**Table of lattice parameter c and volume per atom for crystals of space group P4/nmm that contain carbon**

Below are lattice parameter c and volume per atom of 7 crystals of space group P4/nmm that contain carbon. All values were calculated in UPET with PET-OMAD-S.

```
crystal  c (Å)  volume per atom (Å³)
Nb2CN    8.894                 10.81
TaNbC2   8.896                 10.99
HfTiC2   8.895                 11.18
HfTaC2   9.018                 11.52
HfNbC2   9.035                 11.60
ZrTaC2   9.066                 11.72
ZrHfC2   9.279                 12.49
```

Lattice parameter c and volume per atom tend to rise together. TaNbC2 is an exception: its lattice parameter c is larger than that of HfTiC2 (8.896 Å against 8.895 Å), yet its volume per atom is smaller (10.99 Å³ against 11.18 Å³).